**Crystals of space group R-3m, calculated volume per atom and density**

For 11 crystals of space group R-3m, the volume per atom and density were computed at the PBE level in VASP and are listed here. We did not compute the mean atomic mass. It was obtained from the chemical formula.

```
crystal   volume per atom (Å³)  mean atomic mass (u)  density (g/cm³)
Ti2Al3N5                   8.9                 24.67             4.58
NaH3                      11.1                  6.50             0.97
HfB4                      11.6                 44.35             6.38
Ta2Al5                    16.6                 70.97             7.10
Zn2S3                     17.3                 45.39             4.36
Mg3S2                     22.7                 27.41             2.00
Zr                        23.1                 91.22             6.56
Ga2Sb3                    26.5                100.95             6.33
YSe2                      28.3                 82.28             4.82
Cd2Te                     29.5                117.47             6.60
Sn5As                     31.1                111.41             5.95
```

The highest density in the table was found for Ta2Al5, at 7.10 g/cm³. The lowest density was that of NaH3, at 0.97 g/cm³. Crystals with a higher mean atomic mass mostly had a higher density as well, though not in every case.

The trend did not hold for Sn5As and Ta2Al5: Sn5As had the higher mean atomic mass (111.41 u, against 70.97 u for Ta2Al5), but its density, 5.95 g/cm³, was lower than that of Ta2Al5, 7.10 g/cm³. Sn5As came out less dense than Ta2Al5 despite its heavier atoms. The reason was its larger volume per atom, 31.1 Å³ compared with 16.6 Å³.